The following table holds calculated minimum direct gap, volume per atom and density for 8 crystals that contain tellurium. The calculations used rev-vdW-DF2 and were run in Quantum ESPRESSO 7.5. The mean atomic mass is not a result of the calculations but follows directly from the formula.

```json
[
  {"crystal": "BTe (P-3m1)", "minimum direct gap (eV)": 2.463, "volume per atom (Å³)": 21.261, "mean atomic mass (u)": 69, "density (g/cm³)": 5.405},
  {"crystal": "Ge2Sn2TeSeS2 (Pm)", "minimum direct gap (eV)": 0.563, "volume per atom (Å³)": 25.917, "mean atomic mass (u)": 82, "density (g/cm³)": 5.233},
  {"crystal": "Ga4TeSe3 (P6_3mc)", "minimum direct gap (eV)": 0.335, "volume per atom (Å³)": 26.337, "mean atomic mass (u)": 80, "density (g/cm³)": 5.071},
  {"crystal": "GeTe (rock salt)", "minimum direct gap (eV)": 0.309, "volume per atom (Å³)": 26.793, "mean atomic mass (u)": 100, "density (g/cm³)": 6.205},
  {"crystal": "AlSiTe (R-3m)", "minimum direct gap (eV)": 1.179, "volume per atom (Å³)": 27.312, "mean atomic mass (u)": 61, "density (g/cm³)": 3.702},
  {"crystal": "Sc4PbTe7 (P-3m1)", "minimum direct gap (eV)": 0.918, "volume per atom (Å³)": 30.604, "mean atomic mass (u)": 107, "density (g/cm³)": 5.789},
  {"crystal": "Y2Ge2Te5 (P-3m1)", "minimum direct gap (eV)": 0.937, "volume per atom (Å³)": 30.898, "mean atomic mass (u)": 107, "density (g/cm³)": 5.739},
  {"crystal": "Sb2Te3 (P-3m1)", "minimum direct gap (eV)": 0.204, "volume per atom (Å³)": 33.715, "mean atomic mass (u)": 125, "density (g/cm³)": 6.170}
]
```

With 33.715 Å³, Sb2Te3 has the largest volume per atom of all, while the volume per atom of BTe, 21.261 Å³, is the smallest in the table. Crystals with a higher mean atomic mass tend to have a larger volume per atom as well, though not without exception. Ge2Sn2TeSeS2 and AlSiTe go against this tendency: Ge2Sn2TeSeS2 has the higher mean atomic mass of the two (82 u against 61 u), yet its volume per atom, 25.917 Å³, is smaller than that of AlSiTe, 27.312 Å³.